Films that contain germanium compared by electron affinity and ionisation energy

For 6 films that contain germanium, the table gives the electron affinity and ionisation energy that PBEsol+D3(BJ) calculations in GPAW yield. PBE provides the relaxed crystal structures that these calculations start from.

```
crystal          crystal structure    film  electron affinity (eV)  ionisation energy (eV)
GeO2(100)                   rutile  11.2 Å                     6.6                     8.3
SiGeO4(100)                   Cmmm   9.2 Å                     5.6                     7.7
Si2GeC(11-20)                 P3m1   6.9 Å                     4.4                     4.5
HgGeAsN(11-20)                P3m1   3.9 Å                     3.6                     5.2
CaAl2Ge2(11-20)              P-3m1   8.4 Å                     3.5                     3.9
Ge2Sn2C(010)                    Cm   5.9 Å                     4.0                     4.3
```

The smallest electron affinity belongs to CaAl2Ge2(11-20) (3.5 eV), the largest electron affinity to GeO2(100) (6.6 eV). Crystals with a higher ionisation energy mostly have a larger electron affinity as well. Compare HgGeAsN(11-20) with Si2GeC(11-20): the ionisation energy is 5.2 eV for HgGeAsN(11-20) and 4.5 eV for Si2GeC(11-20), while the electron affinity is 3.6 eV and 4.4 eV. So the crystal with the higher ionisation energy here has the smaller electron affinity.